# Calculated density and volume per atom for crystals that contain barium

Calculations with PBEsol in VASP 6.6.1 gave the density and volume per atom of the 11 crystals that contain barium listed here. The mean atomic mass was not a calculated result. It followed directly from the chemical formula.

```
crystal        structure  density (g/cm³)  volume per atom (Å³)  mean atomic mass (u)
BaMgFeH6           F-43m              3.9                10.502                    25
BaTi2O5               C2              5.1                12.633                    39
BaSc2ZrO6         Pmc2_1              5.5                12.590                    41
BaSrTi2O6             Cm              5.6                12.342                    42
BaNa2SnO4           C2/m              4.9                15.465                    46
KBa2Nb3O9          P-3m1              6.2                13.229                    49
Ba2Ca2Zn3HgO8     P4/mmm              6.1                14.965                    55
Ba6TiSiO10         I-42m              5.7                17.020                    59
BaNaHfBiO6         F-43m              7.6                14.149                    64
BaIrPbO4            I4mm              9.9                14.463                    86
BaSn2AsP            P4mm              4.8                33.127                    96
```

A higher mean atomic mass mostly went together with a larger volume per atom. The tendency did not hold for BaNaHfBiO6 and BaNa2SnO4. With a higher mean atomic mass (64 u against 46 u), BaNaHfBiO6 nevertheless had the smaller volume per atom of the two (14.149 Å³ against 15.465 Å³). The volume per atom ranged from 10.502 Å³ for BaMgFeH6 to 33.127 Å³ for BaSn2AsP.